Listed here are 10 crystals of space group Amm2 with their mean nearest-neighbour distance, density and band gap. The values were calculated with revTPSS, using VASP 6.6.1.

```
crystal     mean nearest-neighbour distance (Å)  density (g/cm³)  band gap (eV)
B4SbP3                                    1.989             4.08          0.248
B4BiP3                                    1.998             5.26          0.000
MgZn2CdO4                                 2.000             5.04          0.687
KScZr2O6                                  2.107             4.23          3.521
Al4AsP3                                   2.383             2.71          1.331
Al2In2AsP3                                2.440             3.96          1.370
In4AsP3                                   2.574             4.90          0.384
PtRu2W                                    2.623            16.91          0.000
Cu5AuSn2                                  2.632            10.71          0.000
IrRu4W                                    2.655            15.68          0.000
```

A larger band gap generally goes with a lower density in this table, with some exceptions. Compared with B4SbP3, MgZn2CdO4 has the larger band gap (0.687 eV against 0.248 eV) and yet the higher density (5.04 g/cm³ against 4.08 g/cm³).